**Crystals that contain copper and their calculated formation energy, mean nearest-neighbour distance and density**

Table 1 gives calculated values of formation energy, mean nearest-neighbour distance and density for 12 crystals that contain copper. The calculations used SevenNet-l3i5 and were run in SevenNet. Unlike the other columns, the mean atomic mass comes from the formula alone.

| crystal | structure | formation energy (eV/atom) | mean atomic mass (u) | mean nearest-neighbour distance (Å) | density (g/cm³) |
|---|---|---|---|---|---|
| CuPd2Ge | Heusler | −0.348 | 87 | 2.652 | 10.10 |
| Zr4Ti4CuAg3 | I4mm | −0.078 | 79 | 2.846 | 6.90 |
| Cu2Ge | P4/nmm | 0.034 | 67 | 2.497 | 7.88 |
| Ba2CuO3 | Immm | −1.958 | 64 | 2.225 | 6.08 |
| CoCu | WC type | 0.125 | 61 | 2.502 | 8.90 |
| Al4CuPt | P4/mmm | −0.411 | 61 | 2.567 | 5.84 |
| NiCuSeS | P3m1 | −0.189 | 58 | 2.258 | 5.53 |
| ScVCu2 | P4/mmm | −0.005 | 56 | 2.664 | 6.02 |
| NbCu3S4 | P-43m | −0.606 | 51 | 2.343 | 4.05 |
| Cu6AsPO8 | P23 | −0.820 | 38 | 1.837 | 5.55 |
| CuScO2 | P6_3/mmc | −2.375 | 35 | 1.914 | 4.47 |
| Ti4Cu3O12 | Im-3 | −2.041 | 30 | 1.910 | 4.73 |

Of the crystals listed, CuPd2Ge has the highest density, at 10.10 g/cm³. The lowest density belongs to NbCu3S4, at 4.05 g/cm³. The data show a tendency for the mean atomic mass and the density to move together. A crystal with a higher mean atomic mass mostly has a higher density. One exception concerns Zr4Ti4CuAg3 and CoCu. Of the two, Zr4Ti4CuAg3 has the higher mean atomic mass, at 79 u compared with 61 u. Its density of 6.90 g/cm³ is nevertheless lower than the 8.90 g/cm³ found for CoCu. A heavier mean atomic mass raises density, and a larger volume per atom lowers it. For Zr4Ti4CuAg3 the second effect dominates, with 18.9 Å³ against 11.4 Å³ for CoCu. It is therefore less dense than CoCu. The tendency also fails for NbCu3S4 and Ti4Cu3O12. Of the two, NbCu3S4 has the higher mean atomic mass, at 51 u, while Ti4Cu3O12 has 30 u. The density of NbCu3S4, at 4.05 g/cm³, is lower than that of Ti4Cu3O12, at 4.73 g/cm³. The lower density of NbCu3S4 follows from the room its atoms occupy. Its volume per atom is 21.1 Å³, against 10.6 Å³ for Ti4Cu3O12. The heavier atoms of NbCu3S4 do not offset this. A mean density of 5.21 g/cm³ is found for the 4 crystals that contain oxygen. The other crystals give a mean of 6.90 g/cm³.